### The maximum atomic spin moment and degree of spin polarisation near the Fermi level of crystals that contain lanthanum

Calculated with PBE in CP2K, the maximum atomic spin moment and degree of spin polarisation near the Fermi level of 12 crystals that contain lanthanum are collected in the table below. The structures used here were not relaxed with the same method. They had been relaxed with PBEsol first. The mean atomic mass comes straight from the formula. It is not an output of the calculations.

| crystal | structure | max. spin moment of an atom (μB) | mean atomic mass (u) | degree of spin polarisation (%) |
|---|---|---|---|---|
| LaCo2P2 | I4/mmm | 0.43 | 63.7 | 41.59 |
| La2TiCoS6 | Fm-3m | 0.58 | 57.7 | 46.26 |
| La2GaRuO6 | I4/m | 0.80 | 54.5 | 97.14 |
| La2VZnO6 | P4/mmm | 1.08 | 49.0 | 77.94 |
| La2NiSnO6 | P4/mmm | 1.38 | 55.1 | 43.60 |
| La2TiVS6 | Fm-3m | 1.69 | 56.9 | 24.83 |
| La2CoO4 | I4/mmm | 1.94 | 57.2 | 75.54 |
| LaYV2O6 | P-3m1 | 2.05 | 42.6 | 79.23 |
| La2AlFeO6 | P4/mmm | 2.33 | 45.7 | 57.58 |
| LaCrSbO | P4/nmm | 2.97 | 82.2 | 26.99 |
| LaFe2PbO6 | R32 | 2.98 | 55.4 | 46.29 |
| LaCrBiO | P4/nmm | 3.28 | 104.0 | 11.96 |

Which crystal has the highest degree of spin polarisation near the Fermi level? It is La2GaRuO6, at 97.14 %. The lowest belongs to LaCrBiO, at 11.96 %. A rough rule holds in this set. A higher mean atomic mass tends to come with a lower degree of spin polarisation near the Fermi level. Treat it as a tendency only. Not every pair follows the trend. For La2CoO4 the mean atomic mass is 57.2 u and the degree of spin polarisation near the Fermi level is 75.54 %. For La2NiSnO6 they are 55.1 u and 43.60 %. So La2CoO4 has the higher mean atomic mass, but its degree of spin polarisation near the Fermi level is higher.